## Computed values of maximum atomic spin moment and gap between filled and empty levels for point defects in crystals that contain silicon

Listed below are the calculated maximum atomic spin moment and gap between filled and empty levels of 13 point defects in crystals that contain silicon. All values come from LDA calculations carried out in VASP. Before these calculations, the structures were relaxed with PBEsol.

```json
[
  {"crystal": "SiGe2", "crystal structure": "P3m1", "defect": "Si vacancy (site 4 of 4), cell of 47 atoms", "max. spin moment of an atom (μB)": 0.000, "gap between filled and empty levels (eV)": 0.00},
  {"crystal": "Na2SiO3", "crystal structure": "Cmc2_1", "defect": "Na vacancy, cell of 35 atoms", "max. spin moment of an atom (μB)": 0.128, "gap between filled and empty levels (eV)": 0.00},
  {"crystal": "SiGe", "crystal structure": "Cm", "defect": "Si vacancy (site 3 of 5), cell of 29 atoms", "max. spin moment of an atom (μB)": 0.000, "gap between filled and empty levels (eV)": 0.00},
  {"crystal": "SiO2", "crystal structure": "Fddd", "defect": "B-doped, cell of 36 atoms", "max. spin moment of an atom (μB)": 0.204, "gap between filled and empty levels (eV)": 0.00},
  {"crystal": "HfSiO4", "crystal structure": "I4_1/amd", "defect": "Au-doped, cell of 48 atoms", "max. spin moment of an atom (μB)": 0.320, "gap between filled and empty levels (eV)": 0.02},
  {"crystal": "SiGeN2O", "crystal structure": "P2_1", "defect": "12.5% S", "max. spin moment of an atom (μB)": 0.283, "gap between filled and empty levels (eV)": 0.10},
  {"crystal": "Si5GeN8", "crystal structure": "Pm", "defect": "S-doped, cell of 28 atoms", "max. spin moment of an atom (μB)": 0.083, "gap between filled and empty levels (eV)": 0.16},
  {"crystal": "Si2GeN4", "crystal structure": "Pm", "defect": "12.5% Bi", "max. spin moment of an atom (μB)": 0.170, "gap between filled and empty levels (eV)": 0.22},
  {"crystal": "ZrHfSiGeO8", "crystal structure": "I-4", "defect": "Ta-doped, cell of 48 atoms", "max. spin moment of an atom (μB)": 0.620, "gap between filled and empty levels (eV)": 0.27},
  {"crystal": "ThHfSi2O8", "crystal structure": "I-4m2", "defect": "P-doped, cell of 36 atoms", "max. spin moment of an atom (μB)": 0.297, "gap between filled and empty levels (eV)": 0.39},
  {"crystal": "ZrHfSi2O8", "crystal structure": "C2/m", "defect": "Si vacancy, cell of 35 atoms", "max. spin moment of an atom (μB)": 0.552, "gap between filled and empty levels (eV)": 0.42},
  {"crystal": "HfSi3O8", "crystal structure": "C2/m", "defect": "6.25% N", "max. spin moment of an atom (μB)": 0.552, "gap between filled and empty levels (eV)": 0.74},
  {"crystal": "SiGeO4", "crystal structure": "P2_1", "defect": "P-doped, cell of 24 atoms", "max. spin moment of an atom (μB)": 0.365, "gap between filled and empty levels (eV)": 0.80}
]
```

In most cases, the crystals with a larger maximum atomic spin moment are also those with a larger gap between filled and empty levels. An exception is found in B-doped SiO2 and S-doped Si5GeN8: although the maximum atomic spin moment of B-doped SiO2 is larger (0.204 μB against 0.083 μB), its gap between filled and empty levels is smaller than that of S-doped Si5GeN8 (0.00 eV against 0.16 eV).